Calculated densities of states near the Fermi level across crystals of space group C2/m

Using VASP with PBEsol, we calculated the densities of states near the Fermi level of 18 crystals of space group C2/m, and the results are collected in the table. Structures used here were relaxed beforehand with PBE. The mean atomic mass needs no calculation beyond the formula itself.

| crystal | DOS within 0.2 eV of the Fermi level (states/eV per atom) | mean atomic mass (u) |
|---|---|---|
| Co3NiCu2 | 1.36 | 60.43 |
| Sr2RuSnO6 | 0.50 | 49.10 |
| Ni3RuN | 0.80 | 58.23 |
| CoCu2Ag | 0.92 | 73.47 |
| Ni3Au2Sn2 | 0.68 | 115.35 |
| NiCu5 | 0.40 | 62.74 |
| MgCu2SnSe4 | 0.41 | 73.25 |
| TaWSi2Ge2 | 0.27 | 94.37 |
| Ti2SiGe | 0.57 | 49.11 |
| Cr3Te4 | 0.35 | 95.20 |
| Nb4VN5 | 0.51 | 49.26 |
| In2Ag3Sn2 | 0.35 | 112.95 |
| CaHfRu4Ge4 | 0.53 | 91.34 |
| Al6Co | 0.44 | 31.55 |
| ZrHfH4 | 0.20 | 45.62 |
| WSiGe | 0.18 | 94.85 |
| NiPdTe4 | 0.52 | 112.59 |
| Co3Pd | 1.06 | 70.80 |

Sorted by density of states near the Fermi level, the crystals fall in no recognizable order of mean atomic mass. Splitting the table, the 4 crystals that contain cobalt average 0.95 states/eV per atom in density of states near the Fermi level, while the others average 0.45 states/eV per atom.